## Table of longitudinal speed of sound, density of states near the Fermi level and elastic constant C12 for crystals of space group P4/mmm

Below are the longitudinal speed of sound, density of states near the Fermi level and elastic constant C12 of 17 crystals of space group P4/mmm, all calculated with PBEsol in GPAW 26.7.0.

| crystal | longitudinal speed of sound (km/s) | DOS within 0.2 eV of the Fermi level (states/eV per atom) | C12 (GPa) |
|---|---|---|---|
| NaCaO2 | 6.596 | 1.596 | 75.6 |
| Ta2CuW | 4.453 | 0.865 | 207.4 |
| TiRu2Mo | 6.415 | 0.753 | 147.7 |
| TaPd | 4.787 | 0.746 | 107.1 |
| TaIr | 4.825 | 0.728 | 165.8 |
| MnPt | 4.382 | 0.619 | 71.2 |
| TaMo7 | 6.177 | 0.531 | 212.1 |
| ZrTiN2 | 8.910 | 0.402 | 208.5 |
| TiVB2 | 8.818 | 0.385 | 208.6 |
| TiNbCN | 9.211 | 0.375 | 238.3 |
| HgPbTe2 | 2.776 | 0.362 | 46.8 |
| CdPtS2 | 4.423 | 0.319 | 135.0 |
| NbMoGe4 | 6.337 | 0.318 | 133.7 |
| LiSb | 3.600 | 0.288 | 5.9 |
| TaAl2Cu | 5.726 | 0.258 | 106.4 |
| CdPd | 4.203 | 0.245 | 92.0 |
| NaPbO2 | 4.720 | 0.179 | 70.7 |

Where the elastic constant C12 is higher, the longitudinal speed of sound tends to be higher too. Against this, Ta2CuW has a higher elastic constant C12 than NaCaO2 (207.4 GPa against 75.6 GPa), while its longitudinal speed of sound is lower: 4.453 km/s against 6.596 km/s.

In terms of longitudinal speed of sound, the range runs from 2.776 km/s for HgPbTe2 up to 9.211 km/s for TiNbCN. A mean longitudinal speed of sound of 8.338 km/s holds for the 4 crystals that contain titanium, compared with 4.847 km/s for the others. For TaMo7 and TiVB2, a similar elastic constant C12 (212.1 GPa, 208.6 GPa) goes with a clearly different longitudinal speed of sound (6.177 km/s, 8.818 km/s).